# Table of electron affinity, ionisation energy and band gap for a set of films that contain aluminium

Listed below are the electron affinity, ionisation energy and band gap of 13 films that contain aluminium. All values are calculated, with SCAN as the method and VASP 6.6.1 as the program. Prior to these calculations, the crystal structures had been relaxed with PBE.

```
crystal            crystal structure                    film  electron affinity (eV)  ionisation energy (eV)  band gap (eV)
Al2SbAs(11-20)                   R3m                   6.3 Å                   5.028                   5.274            0.2
AlGa2Sb2As(100)                 Imm2                   8.6 Å                   4.261                   4.853            0.6
AlInBiSb(11-20)                  R3m                   9.2 Å                   3.957                   4.685            0.7
Al2InSb3(11-20)                 P3m1                   9.0 Å                   3.996                   4.962            1.0
AlGa2As3(11-20)                 P3m1                  10.2 Å                   4.238                   5.273            1.0
YSc3Al2In3N9(010)                  –  7 Å, Al at the surface                   3.817                   4.865            1.0
AlGaInAs3(11-20)                P3m1                  10.4 Å                   4.125                   5.238            1.1
Al2Ga3Sb2As3(100)              I-4m2                   4.2 Å                   4.042                   5.191            1.1
Al2AsP(11-20)                    R3m                   9.9 Å                   4.579                   5.755            1.2
Al2InAs3(11-20)                 P3m1                   8.3 Å                   4.004                   5.451            1.4
AlGa2P2N(010)                      –   7 Å, P at the surface                   3.757                   5.790            2.0
LaLu2AlO6(11-20)                   –  8 Å, Al at the surface                   2.869                   7.051            4.2
Al2O3(100)                      C2/m                  17.4 Å                   2.260                   7.207            4.9
```

At the upper end of the range, Al2O3(100) reaches a band gap of 4.9 eV. At the lower end stands Al2SbAs(11-20), with 0.2 eV. In general, the larger the band gap, the higher the ionisation energy, with some exceptions. Al2InSb3(11-20) and Al2SbAs(11-20) form an exception: the larger band gap belongs to Al2InSb3(11-20) (1.0 eV, compared with 0.2 eV), whereas its ionisation energy (4.962 eV) is lower than that of Al2SbAs(11-20) (5.274 eV). A further exception is found for Al2Ga3Sb2As3(100) and AlGa2As3(11-20). The band gap of Al2Ga3Sb2As3(100) is larger (1.1 eV against 1.0 eV), yet its ionisation energy is lower than that of AlGa2As3(11-20) (5.191 eV against 5.273 eV). The 5 crystals that contain antimony have a mean band gap of 0.7 eV, compared with 2.1 eV for the others.